Calculated distance to the site's neighbours and change in volume per atom for point defects in crystals that contain bismuth

The numbers below are calculated, not measured: distance to the site's neighbours and change in volume per atom for 8 point defects in crystals that contain bismuth, obtained with PET-OMAD-S+D3(BJ) in UPET.

| crystal | crystal structure | defect | mean distance to neighbours (Å) | change in volume (%) |
|---|---|---|---|---|
| BiSbTeSe2 | P2/m | 6.25% P | 2.6766 | −1.017 |
| BiSbTe3 | R-3m | P-doped, cell of 30 atoms | 2.6527 | −2.022 |
| YBiTe3 | R3m | 16.7% I, +0.8% biaxial strain in the (0001) plane | 3.5099 | 3.901 |
| BiSb5Te6 | P3m1 | Si-doped, cell of 36 atoms | 2.8685 | −1.242 |
| SrMg2Bi2 | P-3m1 | 8.33% Sn | 2.8170 | −0.159 |
| Bi4Se3 | R-3m | Sn-doped, cell of 28 atoms | 2.9367 | −0.533 |
| KBi2SbO6 | R3 | As-doped, cell of 40 atoms | 1.8934 | −1.511 |
| Bi2Sb2Te5Se | R3m | 25% Pb | 3.1320 | −0.394 |

There is a general tendency for the distance to the site's neighbours to be larger when the change in volume per atom is larger, but it is a tendency, not a strict rule. For SrMg2Bi2 with 8.33% Sn and Sn-doped Bi4Se3, the change in volume per atom is −0.159 % and −0.533 %, and the distance to the site's neighbours is 2.8170 Å and 2.9367 Å. Here the crystal with the larger change in volume per atom has the smaller distance to the site's neighbours, against the tendency. If you take the 5 entries that contain antimony, their change in volume per atom averages −1.237 %. For the others the average is 1.070 %. The largest change in volume per atom in the table belongs to YBiTe3 with 16.7% I (3.901 %). The smallest belongs to P-doped BiSbTe3 (−2.022 %).